Work function and density of states near the Fermi level of films with (010) faces: calculated values

This table gathers work function and density of states near the Fermi level for 10 films with (010) faces. All of them came from PBEsol calculations run in SIESTA 5.4.2. The calculations started from structures that had already been relaxed with PBE.

| crystal | crystal structure | film | work function (eV) | DOS within 0.2 eV of the Fermi level (states/eV per atom) |
|---|---|---|---|---|
| ZrTiSi2(010) | Pmn2_1 | 6.8 Å | 2.3 | 0.5 |
| NiGe(010) | Pmmn | 6.7 Å | 4.4 | 0.4 |
| Hf2Nb3(010) | Fmmm | 4.9 Å | 4.0 | 1.5 |
| ZrTiNbN3(010) | Imm2 | 6.6 Å | 2.6 | 0.4 |
| FeCo(010) | P2_1/m | 8.0 Å | 4.7 | 1.0 |
| TiVSi4(010) | Amm2 | 3.5 Å | 4.4 | 1.2 |
| FeCoB2(010) | Pmc2_1 | 7.9 Å | 4.5 | 0.8 |
| Pt2SiGe(010) | P2_1/m | 3.7 Å | 4.9 | 0.6 |
| WMoSi4(010) | Cmmm | 7.9 Å | 4.4 | 0.5 |
| Al6CoNi3Ru2(010) | Cmmm | 6.2 Å | 4.8 | 0.5 |

There was no obvious pattern connecting the work function to the density of states near the Fermi level in this set.